**Computed mean nearest-neighbour distance and band gap for crystals of space group Pm that contain germanium**

For 17 crystals of space group Pm that contain germanium, the table gives the mean nearest-neighbour distance and band gap, all calculated in SIESTA 5.4.2 at the vdW-DF-C09 level.

| crystal | mean nearest-neighbour distance (Å) | band gap (eV) |
|---|---|---|
| Sr4Ca4GeSn3 | 3.20 | 0.29 |
| Sr4Ca4Ge3Sn | 3.13 | 0.38 |
| BaZrAl4SiGe3 | 2.61 | 0.00 |
| BaZrAl4Si3Ge | 2.58 | 0.00 |
| Ge4Se3S | 2.57 | 0.58 |
| PdPtGe | 2.53 | 0.00 |
| Pd3Pt2IrGe3 | 2.51 | 0.00 |
| Pd3PtIr2Ge3 | 2.49 | 0.00 |
| PdIrGe | 2.48 | 0.00 |
| CoNiPt2Ge4 | 2.40 | 0.00 |
| Ge3Sn3N8 | 1.92 | 0.33 |
| Ge5SnN8 | 1.87 | 1.20 |
| HfGe5N8 | 1.87 | 1.36 |
| SiGe3Sn2N8 | 1.86 | 1.05 |
| SiGe5N8 | 1.82 | 2.25 |
| Si2Ge3SnN8 | 1.81 | 1.99 |
| Si3Ge3N8 | 1.77 | 3.08 |

For the 7 crystals that contain nitrogen, the mean band gap comes to 1.61 eV. The remaining crystals average 0.12 eV. In most cases, the crystals with a larger band gap show a smaller mean nearest-neighbour distance. Not every pair fits. The band gap of Sr4Ca4Ge3Sn is larger than that of Pd3PtIr2Ge3 (0.38 eV against 0.00 eV), and still the mean nearest-neighbour distance of Sr4Ca4Ge3Sn is larger (3.13 Å against 2.49 Å).